What follows is a table of 13 crystals of two elements together with their density and volume per atom. The values are not measured but calculated, using LDA as implemented in SIESTA. Unlike the other columns, the mean atomic mass requires no calculation of this kind, since it is fixed by the formula alone.

```json
[
  {"crystal": "ScN", "structure": "rock salt", "mean atomic mass (u)": 29.48, "density (g/cm³)": 4.495, "volume per atom (Å³)": 10.9},
  {"crystal": "LiIr", "structure": "WC type", "mean atomic mass (u)": 99.58, "density (g/cm³)": 12.978, "volume per atom (Å³)": 12.7},
  {"crystal": "Al2Co", "structure": "P4/mmm", "mean atomic mass (u)": 37.63, "density (g/cm³)": 4.412, "volume per atom (Å³)": 14.2},
  {"crystal": "ZnS", "structure": "NiAs type", "mean atomic mass (u)": 48.72, "density (g/cm³)": 5.127, "volume per atom (Å³)": 15.8},
  {"crystal": "AuPt", "structure": "WC type", "mean atomic mass (u)": 196.03, "density (g/cm³)": 20.601, "volume per atom (Å³)": 15.8},
  {"crystal": "NiSe2", "structure": "CdI2 type", "mean atomic mass (u)": 72.21, "density (g/cm³)": 6.877, "volume per atom (Å³)": 17.4},
  {"crystal": "MgS", "structure": "Cmcm", "mean atomic mass (u)": 28.18, "density (g/cm³)": 2.472, "volume per atom (Å³)": 18.9},
  {"crystal": "PdSe2", "structure": "Pbca", "mean atomic mass (u)": 88.12, "density (g/cm³)": 7.633, "volume per atom (Å³)": 19.2},
  {"crystal": "TiSe2", "structure": "Pa-3", "mean atomic mass (u)": 68.60, "density (g/cm³)": 5.649, "volume per atom (Å³)": 20.2},
  {"crystal": "GaSe", "structure": "NiAs type", "mean atomic mass (u)": 74.35, "density (g/cm³)": 6.042, "volume per atom (Å³)": 20.4},
  {"crystal": "VTe2", "structure": "P6_3/mmc", "mean atomic mass (u)": 102.05, "density (g/cm³)": 7.091, "volume per atom (Å³)": 23.9},
  {"crystal": "InTe", "structure": "rock salt", "mean atomic mass (u)": 121.21, "density (g/cm³)": 6.997, "volume per atom (Å³)": 28.8},
  {"crystal": "CdTe", "structure": "zinc blende", "mean atomic mass (u)": 120.00, "density (g/cm³)": 6.010, "volume per atom (Å³)": 33.2}
]
```

Of the crystals listed, AuPt has the highest density, 20.601 g/cm³, and MgS the lowest, at 2.472 g/cm³. A tendency can be seen between the two properties, in that a higher mean atomic mass usually comes with a higher density.

A departure from this tendency is seen for InTe and LiIr. Of the two, InTe has the higher mean atomic mass, 121.21 u compared with 99.58 u, whereas its density, 6.997 g/cm³, is lower than the 12.978 g/cm³ of LiIr. The lower density of InTe may seem surprising, given that its atoms are heavier than those of LiIr. The explanation lies wholly in the volume per atom, which is 28.8 Å³ for InTe and only 12.7 Å³ for LiIr, and density is the mean atomic mass divided by this volume. The tendency is broken as well by CdTe and PdSe2. Of the two, CdTe has the higher mean atomic mass (120.00 u against 88.12 u), whereas its density is lower: 6.010 g/cm³ for CdTe and 7.633 g/cm³ for PdSe2. Although the atoms of CdTe are heavier, CdTe is the less dense of the two, because those atoms take up more room: the volume per atom is 33.2 Å³ for CdTe against 19.2 Å³ for PdSe2. Since density is the mean atomic mass divided by the volume per atom, this larger volume accounts for the result entirely.